### A table of point defects in crystals that contain tantalum with their maximum shift of a host atom and outward shift of the neighbours

The table below lists the maximum shift of a host atom and outward shift of the neighbours of 14 point defects in crystals that contain tantalum, as calculated with SevenNet-l3i5 in SevenNet 0.13.0.

```
crystal,crystal structure,defect,max. shift of a host atom (Å),mean outward shift of neighbours (Å)
TaWC2,Pmm2,"W-on-Ta antisite, cell of 32 atoms",0.04,-0.010
ZrTa5C6,P-3m1,"Zr vacancy, cell of 47 atoms",0.07,0.043
Ta2WMoN4,P3m1,"Ta-on-Mo antisite, cell of 32 atoms",0.08,-0.011
Ta3Nb2C5,R-3m,"Nb vacancy, cell of 39 atoms",0.08,0.054
Ta2Al5Ag,P4/mmm,"Ta-on-Al antisite (next to 8 Al and 4 Ta), cell of 32 atoms",0.09,0.021
TaCu,R-3m,"Cu-on-Ta antisite, cell of 32 atoms",0.10,-0.040
TaS2,–,"S vacancy, sheet, cell of 35 atoms",0.12,0.109
TaNbW2,P2/m,"Ta vacancy, cell of 31 atoms",0.13,-0.107
TaNbCo6,Fm-3m,"Ta-on-Co antisite, cell of 32 atoms",0.17,0.064
NaLiTaNbO6,C2,"O vacancy (site 1 of 3), cell of 29 atoms",0.21,0.051
Li2TaNbO6,R3,"Li-on-Ta antisite, cell of 40 atoms",0.23,0.113
Ta2O5,Cmmm,"O vacancy (site 3 of 3), cell of 27 atoms",0.24,0.244
TaCu3Se4,P-43m,"Se vacancy, cell of 31 atoms",0.25,0.165
TaVAl2O8,Cm,"O vacancy (site 5 of 8), cell of 35 atoms",0.52,0.377
```

A larger outward shift of the neighbours is generally accompanied by a larger maximum shift of a host atom in this table. Consider, as a counterexample, the Zr vacancy in ZrTa5C6 and the Ta vacancy in TaNbW2. The outward shift of the neighbours is 0.043 Å for the Zr vacancy in ZrTa5C6 and -0.107 Å for the Ta vacancy in TaNbW2, whereas the maximum shift of a host atom is 0.07 Å and 0.13 Å, so the maximum shift of a host atom of the Zr vacancy in ZrTa5C6 is smaller despite its larger outward shift of the neighbours. The maximum shift of a host atom ranges from 0.04 Å for the W-on-Ta antisite in TaWC2 to 0.52 Å for the O vacancy in TaVAl2O8. Averaged over the 4 crystals that contain oxygen, the maximum shift of a host atom is 0.30 Å. For the remaining crystals the mean is 0.11 Å.